**Computed maximum atomic spin moment and gap between filled and empty levels for point defects in crystals that contain oxygen**

We used VASP with r2SCAN to calculate the maximum atomic spin moment and gap between filled and empty levels of 11 point defects in crystals that contain oxygen. The table shows the values. We took the structures from earlier relaxations with PBE.

| crystal | crystal structure | defect | max. spin moment of an atom (μB) | gap between filled and empty levels (eV) |
|---|---|---|---|---|
| MgZnO2 | R3m | Ni-doped, cell of 28 atoms | 1.7 | 1.23 |
| ZrO2 | P2_1/c | 25% Nb | 0.7 | 0.38 |
| Zr2HfTiO8 | P-42m | 12.5% N | 0.6 | 1.74 |
| AlGa3O6 | R3 | Ga vacancy (site 1 of 3), cell of 39 atoms | 0.5 | 0.19 |
| Mg4SiGeO8 | Ima2 | Mg vacancy (site 3 of 4), cell of 27 atoms | 0.5 | 0.05 |
| YTaO4 | C2/m | 25% Hf | 0.4 | 0.48 |
| WO3 | ReO3 type | H interstitial, cell of 33 atoms | 0.4 | 0.32 |
| Ta2O5 | Cmmm | 20% P | 0.4 | 0.15 |
| Mg3Zn4CdO8 | Pm | Mg vacancy (site 2 of 3), cell of 31 atoms | 0.3 | 0.00 |
| YAlO3 | R-3c | Cd-doped, cell of 40 atoms | 0.1 | 0.00 |
| NaLiTa2O6 | R3 | Li vacancy, cell of 39 atoms | 0.1 | 0.00 |

Crystals with a larger gap between filled and empty levels mostly have a larger maximum atomic spin moment as well. An exception is YTaO4 with 25% Hf. Its gap between filled and empty levels is larger than that of the Ga vacancy in AlGa3O6 (0.48 eV against 0.19 eV), but its maximum atomic spin moment is smaller: 0.4 μB against 0.5 μB.